For 9 crystals of space group I-42m that contain selenium, the lattice parameter c, elastic constant C13 and transverse speed of sound were calculated with PBEsol in the unnamed plane-wave code and are given in the table.

```
crystal,c (Å),C13 (GPa),transverse speed of sound (km/s)
Cu2HgSiSe4,10.82,59.2,1.99
ZnCu2GeSe4,11.08,58.4,2.25
Cu2AgSbSe4,11.29,56.3,1.76
Li2HgSiSe4,11.49,28.5,1.69
Mg2GaCuSe4,11.53,48.5,2.13
Mg2ZnCdSe4,11.72,45.2,1.99
Ag2HgGeSe4,11.88,51.0,1.50
Ag2HgSnSe4,12.12,48.7,1.44
TlCd2AgSe4,12.14,45.2,1.48
```

The highest transverse speed of sound in the table belongs to ZnCu2GeSe4 (2.25 km/s), the lowest to Ag2HgSnSe4 (1.44 km/s). On the whole, as lattice parameter c rises, transverse speed of sound falls, with some departures. Mg2GaCuSe4 and Cu2AgSbSe4 do not fit. The lattice parameter c is larger for Mg2GaCuSe4 (11.53 Å against 11.29 Å), while the transverse speed of sound of Mg2GaCuSe4 is higher (2.13 km/s against 1.76 km/s). The lattice parameter c hardly separates Li2HgSiSe4 (11.49 Å) from Mg2GaCuSe4 (11.53 Å). Their transverse speed of sound does: 1.69 km/s against 2.13 km/s.